**Transverse speed of sound, Young's modulus and formation energy for a set of crystals that contain magnesium**

For 19 crystals that contain magnesium we computed the transverse speed of sound, Young's modulus and formation energy at the PET-MAD-S 1.6 level in UPET 0.3.1. The results are given in the following table. The mean atomic mass column is derived from the formula alone and is not part of the computed results. These results do not tell us which of the crystals can be made. Some of them exist only on paper.

```
crystal              transverse speed of sound (km/s)  Young's modulus (GPa)  mean atomic mass (u)  formation energy (eV/atom)
La2MgInAg4 (P4/mmm)                             0.877                   16.8                   106                       -0.33
MgHgTeSe (Pmm2)                                 1.381                   30.2                   108                       -0.73
MgHg4Se5 (I-4m2)                                1.374                   36.1                   122                       -0.49
MgCdHgSe3 (P3m1)                                1.656                   41.7                    96                       -0.83
La2Mg3Cd5 (Amm2)                                1.608                   42.2                    91                       -0.22
KMg2GaS4 (I-42m)                                2.558                   44.0                    36                       -1.39
Mg2TeS (P3m1)                                   2.303                   44.0                    52                       -1.32
Mg10GaTl (C2)                                   2.311                   45.0                    43                       -0.02
MgZnCd4S6 (P3m1)                                2.053                   48.8                    61                       -0.99
NaMgSb (P4/nmm)                                 2.578                   54.3                    56                       -0.67
LiMg2GaS4 (I-42m)                               2.920                   55.1                    32                       -1.44
MgGeSbAs (P-4)                                  2.225                   56.5                    73                       -0.22
CaMgBiF (P4/nmm)                                2.082                   60.6                    73                       -1.95
Mg2Zn2H5F3 (Cm)                                 2.841                   71.7                    20                       -1.23
Mg4PbS5 (I4/mmm)                                3.355                  109.0                    46                       -1.41
Mg2Zn2HF7 (Cm)                                  3.287                  111.1                    26                       -2.86
CaMgHN (I-4m2)                                  4.681                  130.7                    20                       -0.74
MgZrAlIr (F-43m)                                2.677                  155.0                    84                       -0.62
MgSnN2 (R3m)                                    3.571                  164.5                    43                       -0.40
```

The transverse speed of sound is highest for CaMgHN (4.681 km/s) and lowest for La2MgInAg4 (0.877 km/s). Broadly speaking, the crystals whose transverse speed of sound is higher are also the ones whose Young's modulus is higher. For KMg2GaS4 against CaMgBiF it works the other way: the higher transverse speed of sound belongs to KMg2GaS4 (2.558 km/s against 2.082 km/s), but the Young's modulus of KMg2GaS4 is lower (44.0 GPa against 60.6 GPa). Mg4PbS5 is another exception: its transverse speed of sound is higher than that of MgZrAlIr (3.355 km/s against 2.677 km/s), yet its Young's modulus is lower (109.0 GPa against 155.0 GPa). The 3 crystals that contain hydrogen have a mean transverse speed of sound of 3.603 km/s, compared with 2.221 km/s for the others.